# Table of volume per atom and band gap: crystals that contain oxygen

The following 12 crystals that contain oxygen were calculated with LDA in VASP, and the table reports their volume per atom and band gap.

| crystal | structure | volume per atom (Å³) | band gap (eV) |
|---|---|---|---|
| V4N3O | Pm-3m | 8.4 | 0.000 |
| Mg3ZnO4 | P4/mmm | 9.1 | 2.796 |
| Al2CoO4 | spinel | 9.2 | 0.423 |
| ZrGeO4 | R-3m | 9.8 | 1.793 |
| SiSn3O8 | Immm | 10.8 | 1.646 |
| Hf2WMoO8 | Cmmm | 11.7 | 0.000 |
| Zn4CdCoO6 | R3 | 12.0 | 0.000 |
| AgRuO3 | Fd-3m | 12.1 | 0.000 |
| BaCaZr2O6 | Amm2 | 14.0 | 3.326 |
| LaNdO3 | P3m1 | 14.9 | 0.000 |
| SiO2 | Cmcm | 17.6 | 5.405 |
| SrO | zinc blende | 20.7 | 2.424 |

In this set of crystals, the volume per atom shows no clear dependence on the band gap.